# How crystals of four elements compare in maximum atomic spin moment and formation energy

For 13 crystals of four elements, we calculate the maximum atomic spin moment and formation energy with PBEsol, running the calculations in the unnamed code, and collect the results in the table below. The mean atomic mass is simple arithmetic on the formula, not an output of the calculations.

```
crystal      structure  max. spin moment of an atom (μB)  mean atomic mass (u)  formation energy (eV/atom)
EuAl2GaAs         P3m1                              6.67                  70.1                       -0.46
Mn2CoNi12Pt     I4/mmm                              3.09                  66.8                       -0.04
Sr2AlFeO6       P4/mmm                              2.27                  35.4                       -2.45
Fe5Co2Ni2Pt       P4mm                              2.74                  71.0                       -0.02
VCuBr2F           P2/m                              1.94                  58.7                       -0.93
TiV2MoO8            Cm                              0.93                  31.1                       -2.44
SrYCoO4           Cmcm                              0.76                  42.8                       -2.46
Al6CoNiRu4        Cmmm                              0.35                  57.0                       -0.66
Fe3Ni5PdPt3       Pmmm                              3.06                  96.1                       -0.10
ZnCdNi4O8          I-4                              0.71                  38.6                       -0.95
Cs2NaCoF6         R-3m                              2.99                  46.2                       -2.44
Sr3Zr2RuO9       P-3m1                              1.05                  46.0                       -2.85
Sr2RuSnO6         I4/m                              1.05                  49.1                       -2.04
```

Where the mean atomic mass is higher, the formation energy tends to be higher too. With a mean atomic mass of 46.0 u, Sr3Zr2RuO9 outranks TiV2MoO8 at 31.1 u. Its formation energy, however, comes out lower: -2.85 eV/atom for Sr3Zr2RuO9 against -2.44 eV/atom for TiV2MoO8.